We calculated the density, volume per atom and formation energy for 11 crystals that contain silicon, using MACE-MPA-0 in MACE, and collected the results in the table that follows.

```
crystal     structure  density (g/cm³)  volume per atom (Å³)  formation energy (eV/atom)
Si3Sn          P2_1/m              3.6                  23.6                       0.118
Si11Sn3C2          Cm              3.6                  19.7                       0.287
SiGe         wurtzite              3.8                  21.9                       0.025
BaSiO3     P2_12_12_1              4.2                  16.8                      −3.127
ZrSi2N4            Cc              4.4                  11.0                      −1.056
SiGe3            C2/m              4.5                  22.5                       0.007
SiSnC4           P3m1              5.2                  10.3                       0.835
Co4Cu5Si3       P-43m              6.6                  13.4                       0.178
ZrHfSi2        Pmc2_1              7.8                  17.3                      −0.890
SmAuSi         P4/nmm              9.5                  21.9                      −0.660
Ta3Si           Pm-3n             14.6                  16.2                      −0.349
```

As far as this table goes, the density and the formation energy have no clear connection. SiSnC4 comes out with the highest formation energy in the table, 0.835 eV/atom, while BaSiO3 has the lowest, −3.127 eV/atom.